**Net spin moment per atom, formation energy and mean nearest-neighbour distance for a set of crystals of space group I-4m2**

Calculations with r2SCAN in VASP 6.6.1 provide the net spin moment per atom, formation energy and mean nearest-neighbour distance of the 9 crystals of space group I-4m2 shown in the table below.

\begin{tabular}{lrrr}
\hline
crystal & net moment per atom (μB) & formation energy (eV/atom) & mean nearest-neighbour distance (Å) \\
\hline
CoNi2Pt3Si3 & 0.16 & -0.14 & 2.395 \\
SrEuSi4 & 1.14 & -0.49 & 2.591 \\
SrMnAgAs2 & 0.80 & -0.69 & 2.768 \\
SrMnAuAs2 & 0.83 & -0.72 & 2.767 \\
SrMnCuAs2 & 0.80 & -0.77 & 2.658 \\
SrMnNiAs2 & 0.61 & -0.79 & 2.604 \\
Zn4CuO5 & 0.10 & -1.41 & 1.968 \\
NbCrO4 & 0.50 & -2.68 & 1.979 \\
TiVO4 & 0.17 & -2.97 & 1.917 \\
\hline
\end{tabular}

SrEuSi4 stands at the upper end of the range, with a net spin moment per atom of 1.14 μB, and Zn4CuO5 at the lower end, with 0.10 μB. Crystals with a larger net spin moment per atom tend, on the whole, to have a larger mean nearest-neighbour distance as well. SrEuSi4 departs from this trend. Its net spin moment per atom is larger than that of SrMnAgAs2 (1.14 μB against 0.80 μB), yet its mean nearest-neighbour distance is smaller (2.591 Å against 2.768 Å). The mean net spin moment per atom is 0.84 μB among the 5 crystals that contain strontium and 0.23 μB among those that do not.